To get a feel for how such data can be read, we start from a table of 7 crystals that contain niobium. Their Debye temperature, mean nearest-neighbour distance, formation energy and shear modulus were calculated with MACE-MPA-0 in MACE.

| crystal | structure | elastic Debye temperature (K) | mean nearest-neighbour distance (Å) | formation energy (eV/atom) | shear modulus (GPa) |
|---|---|---|---|---|---|
| Ti2NbSiC4 | P3m1 | 494.30 | 2.006 | −0.07 | 51.1 |
| ZrHfNb2N4 | Pmm2 | 613.36 | 2.236 | −1.41 | 161.7 |
| HfNbC2 | Imma | 629.40 | 2.277 | −0.81 | 195.2 |
| Nb2MnCrP2 | Pmn2_1 | 513.09 | 2.393 | −0.81 | 98.5 |
| TaNbP2 | Pc | 489.03 | 2.506 | −0.92 | 122.1 |
| TiNbAl2 | Cmmm | 462.24 | 2.785 | −0.37 | 61.0 |
| HfNb3 | P2/m | 182.42 | 2.849 | 0.04 | 20.6 |

Reading down the column, we find that the shear modulus is highest for HfNbC2, at 195.2 GPa, and lowest for HfNb3, at 20.6 GPa. As a rule of thumb for this table, a higher formation energy mostly comes with a lower shear modulus, even if not every pair of crystals follows it. An exception can be found in HfNbC2 and TaNbP2. With −0.81 eV/atom, HfNbC2 has a higher formation energy than TaNbP2 with −0.92 eV/atom, yet its shear modulus (195.2 GPa) is higher than the shear modulus of TaNbP2 (122.1 GPa).

We should add that calculations alone do not show whether all of these crystals can be made. Several of them are so far purely theoretical.